**Calculated values: change in volume per atom and distance to the site's neighbours of point defects in crystals that contain arsenic**

This table covers 9 point defects in crystals that contain arsenic. Their change in volume per atom and distance to the site's neighbours were obtained from calculations with PBEsol in VASP 6.6.1.

```
crystal      crystal structure                      defect  change in volume (%)  mean distance to neighbours (Å)
Ga6AsP5                     Pm                    16.7% Ge                  0.95                            2.384
GaAlAs2                  F-43m                    12.5% Sn                  1.93                            2.628
AlInAsP                    R3m  Pb-doped, cell of 28 atoms                  2.93                            2.754
ScAlInAs3                 P3m1                     16.7% C                 -8.21                            2.398
Ga4As3P                    R3m                    16.7% Te                  4.33                            2.709
Al2Ga3SbAs4                R3m  Pb-doped, cell of 30 atoms                  2.73                            2.743
NiIrAs                  P4/nmm                      25% Cu                  1.45                            2.609
AlInAs2                  P-3m1  Be-doped, cell of 36 atoms                 -1.11                            2.541
In2AsP                     R3m  Cd-doped, cell of 28 atoms                 -0.63                            2.573
```

In most pairs of crystals, the one whose change in volume per atom is larger also has the larger distance to the site's neighbours. One departure from the trend concerns Ga6AsP5 with 16.7% Ge and Be-doped AlInAs2. The change in volume per atom is 0.95 % for Ga6AsP5 with 16.7% Ge and -1.11 % for Be-doped AlInAs2, while the distance to the site's neighbours is 2.384 Å and 2.541 Å respectively, so the distance to the site's neighbours of Ga6AsP5 with 16.7% Ge is smaller. The distance to the site's neighbours ranges from 2.384 Å for Ga6AsP5 with 16.7% Ge to 2.754 Å for Pb-doped AlInAsP.